## Calculated Poisson's ratio, elastic constant C12, Debye temperature and elastic constant C11 of crystals that contain nickel

We ran PET-OMat-S calculations in UPET for 9 crystals that contain nickel and report their Poisson's ratio, elastic constant C12, Debye temperature and elastic constant C11 in the following table.

| crystal | structure | Poisson's ratio | C12 (GPa) | elastic Debye temperature (K) | C11 (GPa) |
|---|---|---|---|---|---|
| Ni2HgSe3 | P-3m1 | 0.321 | 34.05 | 184.95 | 90.21 |
| Al2NiAu | P3m1 | 0.375 | 101.26 | 265.71 | 148.28 |
| Ni2Cu7 | P-31m | 0.328 | 115.03 | 384.59 | 262.23 |
| MnFe2Ni | P4mm | 0.116 | -39.06 | 479.20 | 267.12 |
| TiVMnNi | P4mm | 0.357 | 128.83 | 410.15 | 272.41 |
| NbGa2Ni9 | P4/mmm | 0.296 | 146.24 | 462.36 | 274.51 |
| MgNi2O3 | P-3m1 | 0.256 | 108.76 | 666.76 | 308.97 |
| TiNi4W | F-43m | 0.300 | 153.05 | 435.31 | 315.70 |
| CoNi2Pd | P4/mmm | 0.308 | 84.39 | 423.63 | 333.58 |

The highest Poisson's ratio belongs to Al2NiAu, at 0.375. The lowest belongs to MnFe2Ni, at 0.116. As a rule, the Debye temperature tends to be lower where the Poisson's ratio is higher. Compare TiVMnNi and Ni2HgSe3: TiVMnNi has a higher Poisson's ratio, 0.357 against 0.321, and still its Debye temperature of 410.15 K is higher than the 184.95 K of Ni2HgSe3.